The volume per atom and density of 11 crystals of space group P312 were calculated with LDA in the unnamed plane-wave code and are gathered in the table that follows.

```
crystal	volume per atom (Å³)	density (g/cm³)
SrNbSbS6	24.064	3.793
SrNbBiS6	23.298	4.608
SrNbAsS6	22.740	3.633
SrNbPS6	22.028	3.383
NbAl10W	15.206	4.974
TaAl10W	15.177	5.786
BaBiAsO6	14.921	6.396
Al10WMo	14.805	5.137
CrAl10W	14.433	4.848
SrBiAsO6	13.716	6.289
CaBiAsO6	12.622	6.139
```

The largest volume per atom in the set belongs to SrNbSbS6 (24.064 Å³), and the smallest belongs to CaBiAsO6 (12.622 Å³). On the whole, the volume per atom runs against the density. Where the density is higher, the volume per atom is usually smaller. Compare TaAl10W with CrAl10W. The former has the higher density, 5.786 g/cm³ against 4.848 g/cm³, but its volume per atom is larger, 15.177 Å³ against 14.433 Å³. Each atom of TaAl10W takes up more room than in CrAl10W, yet TaAl10W is denser. The explanation is the mean atomic mass, which is 53 u for TaAl10W and only 42 u for CrAl10W. Going down the group, the volume per atom rises without interruption, as the series CaBiAsO6 12.622 Å³, SrBiAsO6 13.716 Å³, BaBiAsO6 14.921 Å³ shows. The volumes calculated with LDA are usually slightly too small, so the resulting densities are slightly too high.